Scope: 14 films that contain oxygen. Quantities: mean nearest-neighbour distance, electron affinity and minimum direct gap. All were calculated with WC in SIESTA.

| crystal | crystal structure | film | mean nearest-neighbour distance (Å) | electron affinity (eV) | minimum direct gap (eV) |
|---|---|---|---|---|---|
| Rh2O3(0001) | R-3c | 9.4 Å | 1.973 | 4.466 | 0.410 |
| SnO2(001) | rutile | 4.8 Å | 2.004 | 5.908 | 0.481 |
| GeSnO4(001) | – | 8 Å, O at the surface | 1.904 | 6.401 | 0.889 |
| SnSiO4(010) | Cmmm | 9.7 Å | 1.860 | 6.074 | 1.062 |
| ZnO(10-10) | – | 11 Å, Zn at the surface | 1.932 | 4.881 | 1.104 |
| GeO2(0001) | P3_121 | 5.6 Å | 1.724 | 6.310 | 1.866 |
| Sr2SnO4(110) | Cmce | 5.2 Å | 2.144 | 2.131 | 2.166 |
| BaO(001) | rock salt | 8.2 Å | 2.670 | 0.334 | 2.203 |
| Ba2SnO4(001) | I4/mmm | 20.2 Å | 2.253 | 1.048 | 2.429 |
| Mg3Ge2O5(001) | – | 10 Å, Ge at the surface | 2.076 | 3.026 | 2.569 |
| YScO3(010) | P2_1/m | 7.5 Å | 2.066 | 0.978 | 3.717 |
| PbCO3(010) | Pnma | 5.2 Å | 1.529 | 2.709 | 3.756 |
| MgO(001) | – | 10 Å, Mg at the surface | 2.108 | 1.116 | 3.995 |
| CO2(001) | P4_12_12 | 7.1 Å | 1.334 | 3.722 | 5.264 |

The electron affinity ranges from 0.334 eV for BaO(001) to 6.401 eV for GeSnO4(001). The trend is negative. Crystals whose electron affinity is larger usually show a smaller mean nearest-neighbour distance. Compare SnO2(001) and PbCO3(010). Electron affinity: 5.908 eV and 2.709 eV. Mean nearest-neighbour distance: 2.004 Å and 1.529 Å. So SnO2(001) has the larger electron affinity but the larger mean nearest-neighbour distance. Mean electron affinity: 5.246 eV for the 3 crystals that contain germanium, 3.033 eV for the rest.